This table contains calculated minimum direct gap, density and lattice parameter a for 9 crystals of space group R-3m that contain nitrogen. Method: SCAN. Program: VASP.

```
crystal	minimum direct gap (eV)	density (g/cm³)	a (Å)
CaCN2	4.7	2.3	3.67
ScAlN2	3.0	4.2	3.04
MgTiN2	1.7	4.3	3.01
NaNbN2	1.4	5.0	3.14
MgZrN2	2.5	5.2	3.21
YAlN2	2.5	5.3	3.20
GaAlN2	3.5	5.9	2.92
NaTaN2	2.2	8.2	3.11
MgHfN2	2.7	8.7	3.16
```

Of all entries, CaCN2 has the largest lattice parameter a, 3.67 Å, and GaAlN2 the smallest lattice parameter a, 2.92 Å. Between lattice parameter a and minimum direct gap there is no evident correlation here. In MgTiN2 3.01 Å, MgZrN2 3.21 Å, MgHfN2 3.16 Å, where one element is replaced by members further down its group, the lattice parameter a rises at some steps and falls at others.